# The longitudinal speed of sound, transverse speed of sound and shear modulus of crystals that contain titanium

The longitudinal speed of sound, transverse speed of sound and shear modulus of 6 crystals that contain titanium were calculated with PBEsol by means of Quantum ESPRESSO 7.5. The values are reported in the table below. No calculation enters the mean atomic mass, which is fixed by the formula of each crystal.

```
crystal   structure  longitudinal speed of sound (km/s)  transverse speed of sound (km/s)  shear modulus (GPa)  mean atomic mass (u)
TiMo      CsCl type                               5.105                             1.319                   14                 71.91
Sc3TiRu4      Im-3m                               5.904                             3.091                   76                 73.38
Ti3RuOs2      P-3m1                               5.975                             3.302                  132                104.19
ScTi7         P-6m2                               6.249                             3.376                   52                 47.50
TiNb2C3        Immm                               9.187                             5.542                  215                 44.95
TiAlN2       P4/mmm                              10.556                             6.369                  194                 25.72
```

The shear modulus ranges from 14 GPa for TiMo to 215 GPa for TiNb2C3. Crystals with a higher transverse speed of sound tend to have a higher shear modulus as well. The tendency does not hold for ScTi7 and Sc3TiRu4. Here ScTi7 has the higher transverse speed of sound (3.376 km/s, against 3.091 km/s for Sc3TiRu4), but its shear modulus, 52 GPa, is lower than the 76 GPa found for Sc3TiRu4.